# Electron affinity, ionisation energy and band gap of films with (110) faces

For 6 films with (110) faces we compute the electron affinity, ionisation energy and band gap with PW91, using GPAW, and collect the results in the table below. All structures enter these calculations after a prior relaxation with r2SCAN.

| crystal | crystal structure | film | electron affinity (eV) | ionisation energy (eV) | band gap (eV) |
|---|---|---|---|---|---|
| SrCaOsH6(110) | F-43m | 5.2 Å | 1.9 | 3.871 | 2.0 |
| SiGeO4(110) | C222_1 | 5.0 Å | 3.7 | 8.253 | 4.5 |
| AlSb(110) | zinc blende | 13.2 Å | 3.9 | 4.717 | 0.8 |
| ZrGeTe4(110) | Cmc2_1 | 11.6 Å | 4.1 | 4.580 | 0.5 |
| CdGeAs2(110) | I-42d | 4.3 Å | 4.3 | 5.216 | 0.9 |
| TiO2(110) | rutile | 13.0 Å | 5.3 | 7.398 | 2.1 |

As a rule, though not without exception, the crystals with the larger band gap also show the higher ionisation energy. SrCaOsH6(110) and AlSb(110) depart from the trend. With a band gap of 2.0 eV, SrCaOsH6(110) exceeds AlSb(110) (0.8 eV), yet the ionisation energy of SrCaOsH6(110), 3.871 eV, is lower than that of AlSb(110), 4.717 eV.